Computed values of change in volume per atom and substitution energy, tin-doped crystals that contain oxygen

Listed below are the change in volume per atom and substitution energy of 12 tin-doped crystals that contain oxygen, as calculated with MACE-MPA-0 in MACE.

```
crystal    crystal structure                                                                defect  change in volume (%)  substitution energy (eV)
MgSiO3                   R-3                                            Sn-doped, cell of 70 atoms                 2.507                       5.9
AlGaCu2O4              P-3m1  Sn-doped, −1.2% biaxial strain in the (0001) plane, cell of 32 atoms                 1.872                       5.7
AlAgO2              P6_3/mmc                                            Sn-doped, cell of 32 atoms                 3.847                       4.3
TiAl2O5                 Cmcm                                            Sn-doped, cell of 48 atoms                 2.256                       4.2
SrSiO3      cubic perovskite                                            Sn-doped, cell of 40 atoms                 4.588                       3.1
MgZn5O6                   Cm                                            Sn-doped, cell of 36 atoms                 2.543                       1.7
AlGa3O6                   R3                                            Sn-doped, cell of 40 atoms                 2.201                       1.4
AlBiO3                   R3c                                            Sn-doped, cell of 40 atoms                −0.349                       0.5
ScIn3O6                   R3                                            Sn-doped, cell of 30 atoms                −0.438                       0.3
GaIn3O6                   R3                                            Sn-doped, cell of 40 atoms                 0.104                       0.2
LaInCu2O4               C2/m                                            Sn-doped, cell of 32 atoms                −0.609                       0.1
In2O3                   Ia-3                                            Sn-doped, cell of 40 atoms                −0.483                      −0.1
```

On the whole, a larger change in volume per atom tends to come with a higher substitution energy. An exception: Sn-doped MgZn5O6 has a change in volume per atom of 2.543 % and Sn-doped AlGaCu2O4 one of 1.872 %, so the change in volume per atom of Sn-doped MgZn5O6 is larger. Even so, the substitution energy of Sn-doped MgZn5O6 (1.7 eV) is lower than that of Sn-doped AlGaCu2O4 (5.7 eV). Sn-doped SrSiO3 has the largest change in volume per atom of all entries (4.588 %), while Sn-doped LaInCu2O4 has the smallest (−0.609 %). The defects are neutral, and their energies are given for atoms exchanged with the pure elements.